# Crystals that contain aluminium compared by maximum zone-centre phonon frequency without LO shift and density

Calculations with PET-OMat-S in UPET provided the maximum zone-centre phonon frequency without LO shift and density of 13 crystals that contain aluminium, which are summarized in the table below.

| crystal | structure | max. phonon at Γ, no LO shift (cm⁻¹) | density (g/cm³) |
|---|---|---|---|
| AlIn3P4 | Cm | 383 | 4.130 |
| Sc3AlN4 | P4/mmm | 742 | 4.149 |
| NbAl3C4 | Cmmm | 747 | 4.498 |
| Al2InSb2As | P3m1 | 341 | 4.500 |
| YSc2AlIn2N6 | Cm | 659 | 4.838 |
| Al3Co2 | R-3m | 362 | 5.034 |
| La3Ti3Al2C2 | P4mm | 647 | 5.165 |
| Sc2AlIn3N6 | P31m | 645 | 5.189 |
| Al5Ni2Cu3 | Cm | 379 | 5.455 |
| AlIn3Ni2 | Cmmm | 248 | 7.148 |
| AlNi2Cu3 | Pm | 340 | 7.815 |
| Al2GaNi2Pt | Cmmm | 344 | 9.159 |
| TaAlCoNi | P4mm | 327 | 10.392 |

At the upper end of the density column stands TaAlCoNi with 10.392 g/cm³. At the lower end stands AlIn3P4 with 4.130 g/cm³. There is a general tendency for the density to be lower in crystals whose maximum zone-centre phonon frequency without LO shift is higher. Not every pair follows the rule. For Sc2AlIn3N6 the maximum zone-centre phonon frequency without LO shift is 645 cm⁻¹ and for Al2InSb2As it is 341 cm⁻¹, yet the density of Sc2AlIn3N6 (5.189 g/cm³) is higher than that of Al2InSb2As (4.500 g/cm³). If the table is split into the 5 crystals that contain nickel and the remainder, the mean density is 7.994 g/cm³ in the first group and 4.688 g/cm³ in the second.